Calculated maximum atomic spin moment and maximum gap near the Fermi level for bismuth-doped crystals

Below are 12 bismuth-doped crystals. For each one, the table shows the maximum atomic spin moment and maximum gap near the Fermi level that come out of our HSE06@PBE calculations in GPAW. The geometry comes from another method: we relax each crystal structure with PBEsol before computing anything else.

```
crystal     crystal structure                             defect  max. spin moment of an atom (μB)  max. gap near the Fermi level (eV)
SiGe2SnO8                  C2         Bi-doped, cell of 24 atoms                             0.179                               1.699
CaCl2                    Pnnm         Bi-doped, cell of 24 atoms                             0.324                               3.095
GeSnS4                    I-4         Bi-doped, cell of 30 atoms                             0.113                               1.425
ZrO2                 P4_2/nmc         Bi-doped, cell of 24 atoms                             0.176                               3.837
Zn2SeS                    R3m         Bi-doped, cell of 28 atoms                             0.234                               1.642
Mg2SiGeN4                  Pc         Bi-doped, cell of 32 atoms                             0.106                               1.899
RbSn2P3O12                R-3         Bi-doped, cell of 36 atoms                             0.165                               3.159
Al2SeS                      –  Bi-doped, sheet, cell of 32 atoms                             0.191                               1.248
Si3N4                    P31c         Bi-doped, cell of 28 atoms                             0.150                               2.012
ZrHfSi2O8               I-4m2         Bi-doped, cell of 36 atoms                             0.187                               3.176
Si2SnO6                    C2         Bi-doped, cell of 36 atoms                             0.140                               2.460
In2Si2O7                 C2/m         Bi-doped, cell of 33 atoms                             0.170                               1.455
```

We find no clear link between maximum atomic spin moment and maximum gap near the Fermi level across this table. We get a mean maximum gap near the Fermi level of 1.438 eV for the 3 crystals that contain sulfur and 2.532 eV for all the others.